Calculated values of electron affinity, surface energy and ionisation energy for films with (100) faces

Using CP2K with LDA, I obtained the electron affinity, surface energy and ionisation energy of 12 films with (100) faces, listed in the table below.

```
crystal          crystal structure    film  electron affinity (eV)  surface energy (J/m²)  ionisation energy (eV)
ZrO2(100)                 P4_2/nmc   9.0 Å                     2.5                  1.799                     5.5
Ga2BSb2As(100)                Imm2   4.0 Å                     4.0                  0.533                     4.9
GaIn2As3(100)                 Imm2   8.4 Å                     4.0                  0.657                     5.0
AlGa4Sb5(100)                 Imm2   8.7 Å                     4.1                  0.669                     4.7
Al2InSbAs2(100)               Imm2   8.4 Å                     4.2                  0.698                     5.0
Sc2GeS4(100)                 I-4m2   5.2 Å                     4.3                  0.427                     5.1
In3As2P(100)                    C2  12.6 Å                     4.4                  0.702                     5.1
GaAlP2(100)                  P-4m2  13.4 Å                     4.8                  1.065                     5.6
GaIn2N3(100)                Cmc2_1   5.2 Å                     5.0                  1.804                     5.2
SiGeO4(100)                P-42_1m   8.6 Å                     5.6                  1.493                     8.8
TiO2(100)                     Pbcn   9.1 Å                     5.7                  1.657                     8.1
TiSiO4(100)                   Cmmm  12.5 Å                     6.8                  1.083                     7.9
```

The lowest surface energy in this set is that of Sc2GeS4(100) (0.427 J/m²), and the highest is that of GaIn2N3(100) (1.804 J/m²). In general, the surface energy is higher where the ionisation energy is higher, though not in every case.

For Sc2GeS4(100) and AlGa4Sb5(100), the trend is reversed: Sc2GeS4(100) has the higher ionisation energy of the two (5.1 eV and 4.7 eV), but the surface energy of Sc2GeS4(100) (0.427 J/m²) is lower than that of AlGa4Sb5(100) (0.669 J/m²). The ionisation energy of Sc2GeS4(100) (5.1 eV) is close to that of GaIn2N3(100) (5.2 eV), whereas the surface energy is 0.427 J/m² for Sc2GeS4(100) and 1.804 J/m² for GaIn2N3(100).